### Calculated surface energy, electron affinity, ionisation energy and band gap of films that contain indium

Calculations with PBE in GPAW with local orbitals gave the surface energy, electron affinity, ionisation energy and band gap of the 13 films that contain indium in this table.

| crystal | crystal structure | film | surface energy (J/m²) | electron affinity (eV) | ionisation energy (eV) | band gap (eV) |
|---|---|---|---|---|---|---|
| In2SbP(11-20) | R3m | 6.7 Å | 0.4 | 4.290 | 4.758 | 0.47 |
| Ga2InSb2As(11-20) | P3m1 | 6.6 Å | 0.4 | 4.279 | 4.660 | 0.38 |
| GaInSb2(11-20) | R3m | 6.8 Å | 0.4 | 4.260 | 4.479 | 0.22 |
| InAs(110) | zinc blende | 13.1 Å | 0.5 | 4.193 | 4.749 | 0.56 |
| CuInS2(110) | I-42d | 5.9 Å | 0.5 | 4.120 | 5.053 | 0.93 |
| In2Sb2Te5Se(010) | Cm | 6.4 Å | 0.3 | 4.106 | 4.792 | 0.69 |
| InP(11-20) | wurtzite | 14.7 Å | 0.6 | 4.082 | 5.158 | 1.08 |
| InCuSe2(110) | I-42d | 6.2 Å | 0.4 | 4.073 | 4.962 | 0.89 |
| In2Se3(100) | Imm2 | 6.2 Å | 0.4 | 3.962 | 5.447 | 1.48 |
| AlInSbP(11-20) | P3m1 | 8.6 Å | 0.5 | 3.749 | 5.002 | 1.25 |
| NaInF4(11-20) | R-3m | 3.9 Å | 0.3 | 3.720 | 8.423 | 4.70 |
| Ga2In3As5(010) | Cm | 4.2 Å | 0.4 | 3.474 | 5.035 | 1.56 |
| AlInAsP(11-20) | R3m | 4.1 Å | 0.5 | 3.461 | 5.455 | 1.99 |

Crystals with a larger band gap mostly have a higher ionisation energy. AlInSbP(11-20) breaks this tendency: its band gap is larger than that of CuInS2(110) (1.25 eV against 0.93 eV), yet its ionisation energy is lower (5.002 eV against 5.053 eV). At 8.423 eV, the ionisation energy of NaInF4(11-20) is the highest. At 4.479 eV, that of GaInSb2(11-20) is the lowest.